The table lists the minimum direct gaps of 12 crystals of space group I-4, calculated with HSE06 in VASP. The geometries come from an earlier relaxation with PBEsol. Unlike the other columns, the mean atomic mass requires no calculation, only the formula.

```
crystal     mean atomic mass (u)  minimum direct gap (eV)
AlInHgTe4                    122                    1.718
GaInCu2Se4                    78                    1.064
Mg2SiSnAs4                    62                    1.845
ScHf2TaO8                     59                    5.581
BiAsO4                        58                    4.621
BaCdWMoO8                     55                    4.204
BaCaWMoO8                     49                    5.334
SiGeSn2O8                     39                    3.423
ZrHfSi2O8                     38                    6.380
Mg2SiSnN4                     31                    3.734
Si5SnN8                       27                    4.993
BeSO4                         18                    9.210
```

The mean atomic mass and the minimum direct gap broadly move in opposite directions across the table. An exception is ScHf2TaO8. With a higher mean atomic mass than Mg2SiSnN4 (59 u and 31 u), it has the larger minimum direct gap (5.581 eV and 3.734 eV). Another case concerns BiAsO4 and SiGeSn2O8. The mean atomic mass is higher for BiAsO4 (58 u versus 39 u), and yet the minimum direct gap of BiAsO4 (4.621 eV) is larger than that of SiGeSn2O8 (3.423 eV).